# Calculated gap between filled and empty levels, maximum atomic spin moment, change in volume per atom and distance to the site's neighbours for point defects in crystals that contain oxygen

The table below lists the calculated gap between filled and empty levels, maximum atomic spin moment, change in volume per atom and distance to the site's neighbours of 10 point defects in crystals that contain oxygen. All values were obtained with r2SCANh in the unnamed plane-wave code.

| crystal | crystal structure | defect | gap between filled and empty levels (eV) | max. spin moment of an atom (μB) | change in volume (%) | mean distance to neighbours (Å) |
|---|---|---|---|---|---|---|
| Mg2VO3 | Immm | S-doped, cell of 36 atoms | 3.1 | 2.352 | 4.51 | 2.302 |
| Si2N2O | Cmc2_1 | Mo-doped, cell of 60 atoms | 2.9 | 1.071 | 1.51 | 1.935 |
| Sc2Ge2O7 | C2/m | P-doped, cell of 33 atoms | 2.0 | 0.397 | 3.81 | 2.139 |
| LiLa2FeO6 | R-3 | Ru-doped, cell of 40 atoms | 2.0 | 2.622 | 1.99 | 1.927 |
| CrIn2TeO8 | Cmmm | N-doped, cell of 24 atoms | 1.7 | 1.869 | 0.65 | 1.650 |
| HfO2 | P4_2/nmc | Re-doped, cell of 48 atoms | 1.6 | 0.595 | -0.94 | 1.989 |
| Ca2SnO4 | Pbam | P-doped, cell of 28 atoms | 1.4 | 0.533 | 5.53 | 2.596 |
| ScTaO4 | P2/c | 25% Ir | 1.1 | 0.963 | -0.64 | 1.966 |
| GeNi2O4 | spinel | Br-doped, cell of 28 atoms | 0.8 | 1.717 | 5.65 | 2.371 |
| SrTiO3 | I4/mcm | Ba-doped, cell of 40 atoms | 0.6 | 0.338 | 6.84 | 2.329 |

A larger change in volume per atom usually goes along with a larger distance to the site's neighbours, although the pattern is not strict. The tendency does not hold everywhere. For Ru-doped LiLa2FeO6, the change in volume per atom is 1.99 %, above the -0.94 % of Re-doped HfO2, but the distance to the site's neighbours of Ru-doped LiLa2FeO6, 1.927 Å, is smaller than that of Re-doped HfO2, 1.989 Å. The spread in change in volume per atom is bounded by Re-doped HfO2, at -0.94 %, and Ba-doped SrTiO3, at 6.84 %.